For this exercise we took 11 crystals that contain calcium and calculated their bulk modulus, elastic constant C13, band gap and minimum optical phonon frequency with PBEsol, using VASP. The results are in the table.

| crystal | structure | bulk modulus (GPa) | C13 (GPa) | band gap (eV) | min. optical phonon at Γ (cm⁻¹) |
|---|---|---|---|---|---|
| Ca2MgSbN | P4/mmm | 68 | 40 | 0.000 | 85 |
| CaAuAs | P6_3mc | 64 | 28 | 0.000 | 50 |
| CaPbBi2 | P4/mmm | 47 | 43 | 0.000 | 55 |
| SrCaPI | P4/mmm | 39 | 11 | 0.000 | -28 |
| CaSe3C | R-3c | 33 | 29 | 0.988 | -56 |
| Ca2SbI | R-3m | 28 | 17 | 0.991 | 52 |
| Ca4SbPO | I4mm | 55 | 28 | 1.065 | 94 |
| CaZn3O4 | I-42m | 125 | 116 | 1.451 | 138 |
| CaSnPbCl6 | P312 | 31 | 27 | 2.809 | 13 |
| SrCaO2 | P-6m2 | 99 | 33 | 3.001 | 148 |
| CaLaAlO4 | I4mm | 168 | 125 | 3.003 | 134 |

The elastic constant C13 and the bulk modulus tended to move together. Crystals whose elastic constant C13 was higher mostly had a bulk modulus that was higher. Not all crystals followed this. Compared with CaAuAs, CaPbBi2 had a higher elastic constant C13, 43 GPa against 28 GPa, and still a lower bulk modulus, 47 GPa against 64 GPa. Looking down the elastic constant C13 column, we found the largest value for CaLaAlO4 (125 GPa) and the smallest for SrCaPI (11 GPa). In the table above, a negative phonon frequency stood for an imaginary frequency. Such a value showed that the structure was not stable in this form. It is worth keeping in mind that these calculations said nothing about whether every crystal here can be made. Some are known only on paper.